With the unnamed code, the defect formation energy, density of states near the Fermi level, maximum shift of a host atom and outward shift of the neighbours were computed at the r2SCAN level for 9 point defects in crystals that contain barium, which are collected in the following table.

\begin{tabular}{lrrrrrr}
\hline
crystal & crystal structure & defect & defect formation energy (eV) & DOS within 0.4 eV of the Fermi level (states/eV per atom) & max. shift of a host atom (Å) & mean outward shift of neighbours (Å) \\
\hline
BaCuRuAs2 & I-4m2 & Ru-on-Cu antisite, cell of 25 atoms & -1.0 & 0.644 & 0.048 & 0.0 \\
Ba2YCu3O8 & P4/mmm & O vacancy (site 3 of 3), cell of 27 atoms & -0.1 & 0.313 & 0.157 & 0.1 \\
BaSr3 & Fm-3m & Ba-on-Sr antisite (next to 4 Ba and 4 Sr), cell of 32 atoms & 0.0 & 1.403 & 0.025 & 0.0 \\
RbKBa6 & P-6m2 & Ba vacancy (site 2 of 2), cell of 23 atoms & 0.8 & 1.581 & 0.238 & 0.0 \\
Ba2SrSi6 & P-1 & Si vacancy (site 1 of 3), cell of 35 atoms & 1.1 & 0.295 & 0.236 & -0.1 \\
BaAl2 & cubic Laves & Ba vacancy, cell of 23 atoms & 1.4 & 0.501 & 0.158 & 0.0 \\
BaSi2 & CdI2 type & Si-on-Ba antisite, cell of 27 atoms & 2.1 & 0.287 & 0.194 & 0.1 \\
Ba2CaNb4PbO12 & I4/mmm & Pb-on-Ba antisite, cell of 40 atoms & 4.6 & 0.297 & 0.240 & 0.0 \\
BaNb2PbO6 & P4/mmm & O vacancy (site 2 of 2), cell of 29 atoms & 5.2 & 0.300 & 0.493 & 0.0 \\
\hline
\end{tabular}

In general, a higher defect formation energy goes with a larger maximum shift of a host atom in this table, although the relation does not hold for every pair. Against this tendency, the maximum shift of a host atom of the Ba vacancy in BaAl2 (0.158 Å) is smaller than that of the Ba vacancy in RbKBa6 (0.238 Å), even though the defect formation energy of the Ba vacancy in BaAl2 (1.4 eV) is higher than that of the Ba vacancy in RbKBa6 (0.8 eV). Averaged over the 3 crystals that contain oxygen, the maximum shift of a host atom is 0.297 Å. For the other crystals the average is 0.150 Å.